Mean nearest-neighbour distance, formation energy and density of crystals of space group I4mm that contain phosphorus

Below are mean nearest-neighbour distance, formation energy and density for 14 crystals of space group I4mm that contain phosphorus. They come from calculations with PET-OMat-S, carried out in UPET.

```
crystal,mean nearest-neighbour distance (Å),formation energy (eV/atom),density (g/cm³)
GaIn2SbP2,2.6433,0.13,5.852
Ru8Ge2BP,2.2923,0.04,9.960
AlIn2SbP2,2.6156,0.00,5.146
GaIn4As4P,2.7090,-0.01,6.265
SnP,2.6325,-0.01,5.428
LiBe4Ag3P4,2.3462,-0.20,4.779
Ba4Pd8Sb4PN3,2.5342,-0.29,7.383
CsRbTi4P2C2,2.3959,-0.43,3.371
Li4Fe4SbAsP2,2.4132,-0.46,4.788
Nb2V2Si4As3P,2.5580,-0.51,5.971
SrPd2BiP,2.6895,-0.64,8.047
BaFe2AsP,2.4621,-0.67,6.144
CaFe2AsP,2.3966,-0.69,5.506
Sr4Sn2BiSbP4,2.6905,-0.71,4.853
```

The highest formation energy in the table belongs to GaIn2SbP2 (0.13 eV/atom), the lowest to Sr4Sn2BiSbP4 (-0.71 eV/atom). In this table I see no clear relation between formation energy and density. The 3 crystals that contain indium have a mean formation energy of 0.04 eV/atom, the others one of -0.42 eV/atom.